Films that contain copper: minimum direct gap, surface energy and ionisation energy

I ran LDA calculations in SIESTA for 6 films that contain copper, and the table collects their minimum direct gap, surface energy and ionisation energy.

| crystal | crystal structure | film | minimum direct gap (eV) | surface energy (J/m²) | ionisation energy (eV) |
|---|---|---|---|---|---|
| InCuSe2(110) | I-42d | 8.2 Å | 0.7 | 0.5 | 5.33 |
| CuBiSeO(100) | P4/nmm | 3.9 Å | 0.7 | 0.8 | 4.08 |
| InCuTe2(110) | I-42d | 4.4 Å | 1.1 | 0.5 | 4.97 |
| GaCuSe2(110) | I-42d | 7.9 Å | 1.3 | 0.6 | 5.34 |
| SrCu2S2(100) | I4/mmm | 11.2 Å | 0.4 | 1.3 | 3.89 |
| CuBr(110) | zinc blende | 10.1 Å | 1.2 | 0.2 | 5.38 |

- Of all entries, SrCu2S2(100) has the highest surface energy, at 1.3 J/m², and CuBr(110) has the lowest, at 0.2 J/m².
- As a rule, the higher the ionisation energy, the lower the surface energy, although the trend is not strict.
- GaCuSe2(110) does not fit the trend. Compared with InCuTe2(110), its ionisation energy is higher (5.34 eV against 4.97 eV), while its surface energy is higher (0.6 J/m² against 0.5 J/m²).